## Films with (010) faces that contain oxygen and their surface energy and mean nearest-neighbour distance

This table covers 8 films with (010) faces that contain oxygen. For each, it gives the surface energy and mean nearest-neighbour distance. We calculated them with MACE-MPA-0 in MACE.

| crystal | crystal structure | film | surface energy (J/m²) | mean nearest-neighbour distance (Å) |
|---|---|---|---|---|
| ZrO2(010) | Pnma | 4.0 Å | 0.568 | 1.99 |
| Li2AlGaO4(010) | C2/m | 5.8 Å | 1.539 | 1.88 |
| La2LuYO6(010) | Cm | 3.8 Å | 0.890 | 2.18 |
| HfTiO4(010) | P2_1/m | 7.3 Å | 0.513 | 1.89 |
| TiO2(010) | P2_1/c | 7.3 Å | 1.290 | 1.85 |
| ZrHfO4(010) | Pmmn | 7.2 Å | 0.878 | 2.03 |
| ZrHf3O8(010) | Cmmm | 3.5 Å | 1.584 | 2.05 |
| In2O3(010) | Pbcn | 8.4 Å | 1.279 | 2.13 |

The surface energy is highest for ZrHf3O8(010), at 1.584 J/m². It is lowest for HfTiO4(010), at 0.513 J/m². We find no clear link between the surface energy and the mean nearest-neighbour distance here.